Table of maximum zone-centre phonon frequency without LO shift, band gap and volume per atom, calculated with PBEsol in Quantum ESPRESSO, covering 6 crystals of space group I-43m.

| crystal | max. phonon at Γ, no LO shift (cm⁻¹) | band gap (eV) | volume per atom (Å³) |
|---|---|---|---|
| Na3SbTe4 | 184.6 | 0.0 | 30.698 |
| Na3SbSe4 | 246.0 | 0.9 | 25.449 |
| VTl3Se4 | 371.8 | 1.5 | 27.963 |
| NbTl3Se4 | 311.9 | 1.8 | 29.512 |
| TaTl3Se4 | 272.3 | 2.0 | 29.749 |
| Na3PS4 | 514.4 | 2.1 | 20.829 |

Na3PS4 has the largest band gap, at 2.1 eV. Na3SbTe4 has the smallest, at 0.0 eV. Most crystals with a larger band gap have a higher maximum zone-centre phonon frequency without LO shift too, but the trend is not strict.

Against the trend, TaTl3Se4 has a maximum zone-centre phonon frequency without LO shift of 272.3 cm⁻¹, lower than the 371.8 cm⁻¹ of VTl3Se4, even though its band gap of 2.0 eV is larger than the 1.5 eV of VTl3Se4. In the series VTl3Se4 1.5 eV, NbTl3Se4 1.8 eV, TaTl3Se4 2.0 eV, where a single element is exchanged down its group, each step increases the band gap. Averaged over the 3 crystals that contain sodium, the band gap is 1.0 eV. The remaining crystals average 1.8 eV.